In the following table I have gathered the formation energy and mean nearest-neighbour distance of 9 crystals that contain cobalt, which were obtained from LDA calculations carried out in GPAW 26.7.0.

| crystal | structure | formation energy (eV/atom) | mean nearest-neighbour distance (Å) |
|---|---|---|---|
| CoNiP2 | P4/mmm | -0.17 | 2.4010 |
| CoNi3Sn8 | P4/mmm | -0.23 | 2.6319 |
| TiCoSi4 | Amm2 | -0.38 | 2.4103 |
| MgCo2Si | Heusler | -0.41 | 2.4196 |
| ZrCo6Ge6 | P6/mmm | -0.46 | 2.4082 |
| TiCo6Si2Ge4 | P-6m2 | -0.51 | 2.3678 |
| CoNiSiGe | Pmn2_1 | -0.51 | 2.2626 |
| TiCoAs | half-Heusler | -0.97 | 2.3790 |
| LaYCo2O6 | R32 | -2.60 | 1.9678 |

The formation energy ranges from -2.60 eV/atom for LaYCo2O6, which has the lowest formation energy, up to -0.17 eV/atom for CoNiP2, which has the highest formation energy. There is a tendency in the table for a higher formation energy to go together with a larger mean nearest-neighbour distance, even if not every crystal fits it. Not all crystals fit this pattern, as the case of CoNiP2 and MgCo2Si shows: the formation energy of CoNiP2 is higher (-0.17 eV/atom against -0.41 eV/atom), while its mean nearest-neighbour distance is smaller (2.4010 Å against 2.4196 Å). This type of calculation does not reveal whether each of these crystals can be made, and some of them have only been proposed on paper.